### Density of states near the Fermi level, mean nearest-neighbour distance and surface energy across films with (010) faces

I ran PBE calculations in VASP for 8 films with (010) faces. The table gives their density of states near the Fermi level, mean nearest-neighbour distance and surface energy.

```
crystal	crystal structure	film	DOS within 0.2 eV of the Fermi level (states/eV per atom)	mean nearest-neighbour distance (Å)	surface energy (J/m²)
FeSb2(010)	Pnnm	16.3 Å	0.843	2.5663	0.92
NiPdGe2(010)	P2_1/m	5.3 Å	0.441	2.3732	1.13
HfNbC2(010)	Pmmn	6.9 Å	0.311	2.2104	1.50
Al2CoCu(010)	Pmc2_1	5.1 Å	0.756	2.4343	1.57
CoNiSiGe(010)	P2_1/m	9.7 Å	0.498	2.2669	1.73
NbPt2(010)	Immm	8.0 Å	0.783	2.7559	2.59
NbW(010)	Cmme	6.9 Å	0.998	2.7546	2.76
W5Mo(010)	Cmmm	13.5 Å	0.643	2.7066	3.24
```

The mean nearest-neighbour distance ranges from 2.2104 Å for HfNbC2(010) to 2.7559 Å for NbPt2(010). Crystals with a larger mean nearest-neighbour distance mostly have a higher density of states near the Fermi level as well. It is a tendency, not a strict rule. Compare NiPdGe2(010) with CoNiSiGe(010). NiPdGe2(010) has the larger mean nearest-neighbour distance of the two, 2.3732 Å against 2.2669 Å. Its density of states near the Fermi level is still lower, 0.441 states/eV per atom against 0.498 states/eV per atom.